The table below lists the density and mean nearest-neighbour distance of 9 crystals that contain gallium, as calculated with MACE-MPA-0 in MACE 0.3.16. Some of these crystals exist only on paper, and calculations of this kind do not indicate whether the others can be made.

| crystal | density (g/cm³) | mean nearest-neighbour distance (Å) |
|---|---|---|
| Li2GaInO4 (P-3m1) | 4.310 | 1.8796 |
| LiZnGa2 (P2/m) | 5.494 | 2.7527 |
| AlGaBi2 (P-4m2) | 6.501 | 2.7730 |
| Mg6GaCu (Amm2) | 2.882 | 2.9744 |
| Ga3SbAs2 (Imm2) | 5.197 | 2.5191 |
| GaCd2AgO4 (I-4) | 6.202 | 2.0302 |
| MnGaFeBi (Pmn2_1) | 9.308 | 2.6022 |
| NaGaO2 (P6_3/mmc) | 4.068 | 2.0596 |
| Ga2AsN (P-4m2) | 5.557 | 2.1496 |

No tendency linking the density to the mean nearest-neighbour distance could be identified from these data.